Unnamed-code calculations with PBEsol gave the work function, mean nearest-neighbour distance and surface energy of the 11 films with (10-10) faces set out in the table.

```
crystal,crystal structure,film,work function (eV),mean nearest-neighbour distance (Å),surface energy (J/m²)
MgSc2N(10-10),P6_3/mmc,11.1 Å,3.090,2.38,1.495
ZrN(10-10),NiAs type,11.0 Å,3.424,2.23,2.388
Nb2N3(10-10),P-3m1,10.4 Å,3.514,1.81,2.254
MgCo2(10-10),P6_3/mmc,4.1 Å,3.845,2.41,1.851
NbS(10-10),NiAs type,14.1 Å,4.270,2.45,1.103
Zn2Al7(10-10),P-31m,4.2 Å,4.350,2.78,1.087
PdPt2Sn6(10-10),P-3m1,7.9 Å,4.429,2.70,0.870
PtTe(10-10),NiAs type,14.6 Å,4.684,2.77,0.518
Pd2Si(10-10),P-62m,5.6 Å,4.788,2.39,1.762
Os(10-10),hcp,14.2 Å,5.228,2.65,3.919
Pd(10-10),hcp,14.1 Å,5.342,2.69,1.727
```

For surface energy, the extremes are Os(10-10) at 3.919 J/m² and PtTe(10-10) at 0.518 J/m², the former being the highest and the latter the lowest in the set. By and large, the surface energy falls as the mean nearest-neighbour distance rises. Crystals whose mean nearest-neighbour distance is larger tend to have a surface energy that is lower. It does not hold for Os(10-10) against MgSc2N(10-10): mean nearest-neighbour distance 2.65 Å against 2.38 Å, but surface energy 3.919 J/m² against 1.495 J/m², so the surface energy of Os(10-10) is higher.